**Young's modulus, minimum optical phonon frequency and Poisson's ratio of crystals that contain germanium**

For 13 crystals that contain germanium, this entry gives Young's modulus, minimum optical phonon frequency and Poisson's ratio as obtained from PET-OMat-S calculations in UPET 0.3.1.

| crystal | structure | Young's modulus (GPa) | min. optical phonon at Γ (cm⁻¹) | Poisson's ratio |
|---|---|---|---|---|
| TiNbSi3Ge | C2 | 256.85 | 150 | 0.2082 |
| TaMoSi3Ge | P4mm | 324.92 | 137 | 0.1954 |
| Nb2Ge | CdI2 type | 83.80 | 122 | 0.4078 |
| ZrWSi2Ge2 | Amm2 | 229.82 | 119 | 0.2188 |
| Pd4SiGe | P4/mmm | 111.14 | 102 | 0.3679 |
| Hf2SiGeO8 | Pm | 296.54 | 90 | 0.2750 |
| Ti4Si3Ge | P2/m | 141.51 | 81 | 0.3080 |
| EuPd2Ge2 | P4/nmm | 64.91 | 55 | 0.3794 |
| Lu2AgGe2 | P4/mbm | 132.69 | 33 | 0.2333 |
| Ge3Pb | Cmcm | 61.91 | 29 | 0.2713 |
| Cd7Ge | P4/mmm | 9.57 | 22 | 0.4625 |
| Co4NiRuGe4 | P4/mmm | 79.89 | 20 | 0.4186 |
| NiRh2Ge3 | P-3m1 | 17.18 | -59 | 0.4782 |

Crystals with a higher minimum optical phonon frequency tend to have a higher Young's modulus as well. Compared with Hf2SiGeO8, Nb2Ge has a higher minimum optical phonon frequency, 122 cm⁻¹ against 90 cm⁻¹. Even so, its Young's modulus of 83.80 GPa is lower than that of Hf2SiGeO8, 296.54 GPa. Between NiRh2Ge3, at -59 cm⁻¹, and TiNbSi3Ge, at 150 cm⁻¹, lie all other minimum optical phonon frequencies of the table. Imaginary phonon frequencies appear in the table with a negative sign. If one is present, the structure is not stable in the form shown. As with all calculations of this kind, the results do not show whether each crystal can be made, and some exist only on paper.